**Computed maximum shift of a host atom and defect formation energy of selected point defects in crystals that contain barium**

Using PBEsol in the unnamed code, I worked out the maximum shift of a host atom and defect formation energy for 9 point defects in crystals that contain barium, and these calculated values make up the table below.

```
crystal	crystal structure	defect	max. shift of a host atom (Å)	defect formation energy (eV)
Ba2SrSi6	P-1	Sr vacancy, cell of 35 atoms	0.084	2.780
Ba2CaWO6	I4/m	O vacancy (6-fold site), cell of 29 atoms	0.111	6.048
Ba2LaSbO6	R-3	Sb-on-La antisite, cell of 40 atoms	0.134	5.897
BaSrRh4Ge4	C2/m	Ge vacancy (site 2 of 2), cell of 29 atoms	0.158	2.887
BaAlGeF	P4/nmm	F vacancy, cell of 31 atoms	0.189	5.286
Ba3SrMo4O16	P1	O vacancy (site 2 of 16), cell of 23 atoms	0.253	5.168
BaCuF4	Cmc2_1	F vacancy (site 1 of 4), cell of 23 atoms	0.433	2.684
Ba2CuHgS4	P4/mmm	Hg vacancy, cell of 31 atoms	0.648	1.285
BaSrCa8	P4/m	Ca interstitial, cell of 31 atoms	1.464	1.687
```

Broadly speaking, the maximum shift of a host atom falls as the defect formation energy rises, though there are some exceptions. The F vacancy in BaAlGeF and the Sr vacancy in Ba2SrSi6 are a case where the tendency fails, since the F vacancy in BaAlGeF has the higher defect formation energy (5.286 eV compared with 2.780 eV) but a maximum shift of a host atom that is larger (0.189 Å compared with 0.084 Å).

The defects are neutral, and their energies are given for atoms exchanged with the pure elements.